# Films that contain phosphorus: electron affinity and band gap

Here we have calculated the electron affinity and band gap for 16 films that contain phosphorus, using PBE+D3 as the method and SIESTA as the program, and collected the results in a table. The structures used here were not relaxed with the same method but had been relaxed beforehand with PBEsol.

```
crystal	crystal structure	film	electron affinity (eV)	band gap (eV)
Al4GaSb3P2(11-20)	R3m	8.3 Å	4.04	0.810
Ga5AsP4(11-20)	R3m	3.9 Å	3.59	1.821
GaP(10-10)	wurtzite	10.0 Å	3.63	1.441
Al3Ga2As3P2(100)	Imm2	7.9 Å	4.06	1.089
Ga5InP6(010)	Cm	17.5 Å	4.19	1.030
GaIn3P4(11-20)	R3m	6.1 Å	4.53	0.583
GaIn2As2P(010)	Imm2	6.2 Å	4.58	0.163
In5Sb2P3(100)	I-4m2	4.3 Å	3.50	1.118
LuPO4(110)	I4_1/amd	9.6 Å	2.61	4.716
Al2Ga2InP5(100)	Imm2	7.8 Å	4.11	1.114
Al3AsP2(11-20)	P3m1	5.9 Å	5.00	0.281
AlGa2AsP2(11-20)	P3m1	5.9 Å	4.94	0.339
Ga2InSb2P(010)	Imm2	4.3 Å	4.03	0.317
AlGa2P3(100)	I-4m2	3.9 Å	3.58	2.040
GaInP2(11-20)	P3m1	8.0 Å	3.61	1.728
SbPO4(010)	P2_1/m	14.6 Å	3.15	3.634
```

The electron affinity and the band gap generally move in opposite directions here: where the electron affinity is larger, the band gap is usually smaller. We should not expect the rule to hold for every pair. For Ga5InP6(010) and Ga2InSb2P(010), the electron affinity values are 4.19 eV and 4.03 eV, so Ga5InP6(010) has the larger one, but the band gap values are 1.030 eV and 0.317 eV, and the band gap of Ga5InP6(010) is larger.